**Results for crystals of four elements: mean nearest-neighbour distance and formation energy**

The table gives mean nearest-neighbour distance and formation energy for 10 crystals of four elements, calculated with PET-OMAD-S in UPET.

```
crystal	mean nearest-neighbour distance (Å)	formation energy (eV/atom)
Sn6Te3Se2S (C2/m)	2.975	-0.3639
BaLaAl2Si2 (P6mm)	2.782	-0.3802
In7Sb3As3P (Imm2)	2.673	-0.1230
ZnCd3Cu4Ag4 (Pmm2)	2.624	0.0782
Ba2ScTaS6 (R-3)	2.572	-1.7452
Cd6TeSe2S3 (Cm)	2.566	-0.5521
GaIn2AsP2 (P4mm)	2.554	-0.0004
B3SbAsP (P3m1)	2.042	0.0643
Ga3In2AsN6 (P3m1)	1.992	-0.0696
Al2Ga3SbN6 (P3m1)	1.946	-0.6266
```

The formation energy and the mean nearest-neighbour distance show no obvious connection here. Mean formation energy: −0.8871 eV/atom for the 3 crystals that contain sulfur, −0.1510 eV/atom for the rest. The formation energy ranges from −1.7452 eV/atom for Ba2ScTaS6 to 0.0782 eV/atom for ZnCd3Cu4Ag4.